The table gives minimum direct gaps for 9 crystals that contain zinc, calculated with PBE in CP2K 2026.2. Relaxation of the structures was done earlier, with PBEsol. Mean atomic mass needs no calculation and is derived from the formula.

```
crystal     structure  mean atomic mass (u)  minimum direct gap (eV)
ScZn2Al3O8       R-3m                 27.48                     3.69
Zn2SiO4         I-42d                 31.83                     2.88
Mg2ZnSnO4        I4mm                 37.09                     2.32
Zn3CdO4            Pm                 46.57                     0.36
Zn3SnO4            Cm                 47.36                     1.51
Zn2CdO3            Cm                 48.53                     0.15
Zn5Se2S3          R3m                 58.10                     1.53
CdZnS2            R3m                 60.48                     1.37
ZnCd2Te2S        P3m1                 96.24                     0.35
```

The largest minimum direct gap is that of ScZn2Al3O8, at 3.69 eV, and the smallest is that of Zn2CdO3, at 0.15 eV. Minimum direct gap and mean atomic mass tend to move in opposite directions in this table. The tendency fails for Zn5Se2S3 and Zn3CdO4: minimum direct gap 1.53 eV against 0.36 eV, mean atomic mass 58.10 u against 46.57 u. The crystal with the larger minimum direct gap, Zn5Se2S3, has the higher mean atomic mass. The minimum direct gap averages 0.56 eV among the 4 crystals that contain cadmium and 2.39 eV among the rest.